### Crystals of three elements: volume per atom and density of states near the Fermi level

Calculations with TPSS in VASP provide the volume per atom and density of states near the Fermi level of the 11 crystals of three elements shown in the table below.

| crystal | volume per atom (Å³) | DOS within 0.2 eV of the Fermi level (states/eV per atom) |
|---|---|---|
| Co3Rh3W2 (Amm2) | 12.808 | 0.552 |
| Al4Pt3Rh (R3) | 14.464 | 0.458 |
| MnGaCo2 (Heusler) | 11.312 | 0.535 |
| InBSb2 (R3m) | 26.427 | 0.210 |
| CaRu2As2 (I4/mmm) | 18.173 | 0.306 |
| NiPdP (P-62m) | 12.440 | 0.622 |
| TiTaN (P4/nmm) | 12.588 | 0.944 |
| Cu3AsSe4 (P-43m) | 22.005 | 0.438 |
| TiPbS3 (cubic perovskite) | 21.416 | 0.291 |
| TaCo2Ir (P4/mmm) | 12.901 | 0.716 |
| Ni4CuSn5 (P4/m) | 16.477 | 0.556 |

At the extremes of the table are InBSb2, whose volume per atom of 26.427 Å³ is the largest volume per atom listed, and MnGaCo2, whose volume per atom of 11.312 Å³ is the smallest volume per atom. As a rule, though with some exceptions, the crystals with a higher density of states near the Fermi level are those with a smaller volume per atom. TaCo2Ir departs from this tendency. Its density of states near the Fermi level is higher than that of MnGaCo2 (0.716 states/eV per atom against 0.535 states/eV per atom), yet its volume per atom is larger (12.901 Å³ against 11.312 Å³). The mean volume per atom is 12.340 Å³ among the 3 crystals that contain cobalt and 17.999 Å³ among those that do not.